A computational survey of minimum direct gaps in crystals that contain zinc

The minimum direct gaps of 8 crystals that contain zinc were determined by GLLB-SC calculations in GPAW and are presented below. The crystal structures entering these calculations had been optimized with PBEsol. Values of the mean atomic mass follow from the formula of each crystal and are not calculation results.

```
crystal,structure,minimum direct gap (eV),mean atomic mass (u)
LiZnPO4,I-4,8.194,23.9
NaZnSiHO4,P2_12_12_1,6.696,22.7
ZnS,wurtzite,3.851,48.7
CdZnS2,Cm,2.891,60.5
MgZn3Te4,I-42m,2.445,91.4
BaZnTeSe,R3m,2.053,102.3
ZnCdTeSe,R3m,1.478,96.1
Mg4ZnCdAs4,Pm,1.214,57.5
```

- The largest minimum direct gap in the table, 8.194 eV, belongs to LiZnPO4, and the smallest, 1.214 eV, to Mg4ZnCdAs4.
- Crystals with a larger minimum direct gap tend to have a lower mean atomic mass.
- This tendency is not without exceptions. Although MgZn3Te4 has the larger minimum direct gap (2.445 eV against 1.214 eV for Mg4ZnCdAs4), its mean atomic mass of 91.4 u is higher than that of Mg4ZnCdAs4, 57.5 u.
- Separating the 3 crystals that contain cadmium from the rest gives mean minimum direct gap values of 1.861 eV and 4.648 eV, respectively.